Calculated refractive index and bulk modulus of crystals that contain silicon

Calculated values of the refractive index and bulk modulus are reported here for 11 crystals that contain silicon. All calculations were carried out in the unnamed plane-wave code at the r2SCAN level.

| crystal | structure | long-wavelength refractive index | bulk modulus (GPa) |
|---|---|---|---|
| TiSiO4 | F-43m | 1.6 | 122 |
| SiO2 | P3_221 | 1.5 | 38 |
| SiO2 | C222_1 | 1.5 | 20 |
| SiO2 | P3_121 | 1.5 | 38 |
| HfSiC2 | P3m1 | 3.2 | 174 |
| ZrSiC2 | P6_3mc | 3.5 | 165 |
| Si3N4 | P6_3/m | 2.0 | 255 |
| VCoSi | half-Heusler | 4.9 | 209 |
| SiGeN2O | P2_1 | 1.9 | 103 |
| ZnSiO3 | R-3 | 1.9 | 215 |
| ScGaSiGeO7 | P1 | 1.9 | 157 |

The mean refractive index is 1.7 for the 7 crystals that contain oxygen and 3.4 for all others. A tendency is seen for the refractive index to rise with the bulk modulus: a higher bulk modulus mostly goes with a higher refractive index. An exception is found in ZnSiO3 and ZrSiC2: the bulk modulus of ZnSiO3 is higher (215 GPa against 165 GPa), yet its refractive index is lower (1.9 against 3.5).